### Crystals of space group Cm and their density and bulk modulus

This table collects calculated density and bulk modulus for 11 crystals of space group Cm, obtained with SevenNet-0 as implemented in SevenNet 0.13.0.

| crystal | density (g/cm³) | bulk modulus (GPa) |
|---|---|---|
| Mg2Zn2CdO5 | 4.69 | 113.8 |
| MgZn2CdS4 | 3.67 | 59.7 |
| MnCoB | 7.73 | 207.9 |
| FeCoPd4 | 10.57 | 152.2 |
| AlGa5As6 | 4.81 | 59.8 |
| Mg3In2SiO8 | 4.62 | 135.6 |
| LaGdY10 | 4.97 | 36.1 |
| GaIn4Sb2As3 | 5.35 | 41.9 |
| AlMoB3 | 5.00 | 204.1 |
| Mg2Al3InO8 | 4.11 | 162.3 |
| Sc3MnBC3 | 4.20 | 127.8 |

In this set of crystals, the bulk modulus does not follow the density in any clear way. Of all entries, MnCoB has the highest bulk modulus (207.9 GPa) and LaGdY10 the lowest (36.1 GPa).